# Change in volume per atom, substitution energy and distance to the site's neighbours for a set of point defects in crystals that contain aluminium

We calculated the change in volume per atom, substitution energy and distance to the site's neighbours of 11 point defects in crystals that contain aluminium with PBE, using the unnamed plane-wave code, and collected the results in the table below.

```
crystal    crystal structure                                                                defect  change in volume (%)  substitution energy (eV)  mean distance to neighbours (Å)
ScHf3Al12               P4mm                                            Ga-doped, cell of 32 atoms                 −0.05                      0.04                             2.94
AlNi                    R-3m  Au-doped, +1.6% biaxial strain in the (0001) plane, cell of 32 atoms                  1.11                      0.34                             2.72
LiAl                   Fd-3m                                            Cu-doped, cell of 32 atoms                 −0.66                      0.37                             2.69
Al4CoAg                 R-3m                                            Zn-doped, cell of 24 atoms                  1.92                      0.94                             2.61
Al2NiRu              Heusler                                            Au-doped, cell of 32 atoms                  1.84                      1.09                             2.66
AlPt                   P2_13                                            Zn-doped, cell of 32 atoms                  0.14                      1.22                             2.67
AlGaAsN                 Pmm2                                             C-doped, cell of 32 atoms                  0.45                      1.57                             2.03
AlB2P3                Cmc2_1                                            Hg-doped, cell of 72 atoms                  0.40                      2.47                             2.47
AlGaW2B2                Amm2                                            Pb-doped, cell of 30 atoms                  3.11                      3.86                             2.58
AlGa2N3               P6_3mc                                            Pb-doped, cell of 36 atoms                  3.30                      4.24                             2.28
AlInO3              P6_3/mmc                                            Ge-doped, cell of 30 atoms                  2.28                      4.88                             1.96
```

For the distance to the site's neighbours, the range runs from 1.96 Å for Ge-doped AlInO3 up to 2.94 Å for Ga-doped ScHf3Al12. On the whole, the substitution energy goes down as the distance to the site's neighbours goes up: where the distance to the site's neighbours is larger, the substitution energy is mostly lower.

For Zn-doped AlPt against Zn-doped Al4CoAg it works the other way: the larger distance to the site's neighbours belongs to Zn-doped AlPt (2.67 Å against 2.61 Å), but the substitution energy of Zn-doped AlPt is higher (1.22 eV against 0.94 eV). If we take only the 3 crystals that contain gallium, the mean distance to the site's neighbours is 2.30 Å. For the rest it is 2.59 Å. With distances to the site's neighbours of 2.61 Å and 2.58 Å, Zn-doped Al4CoAg and Pb-doped AlGaW2B2 are almost level, but the substitution energy separates them clearly: 0.94 eV against 3.86 eV.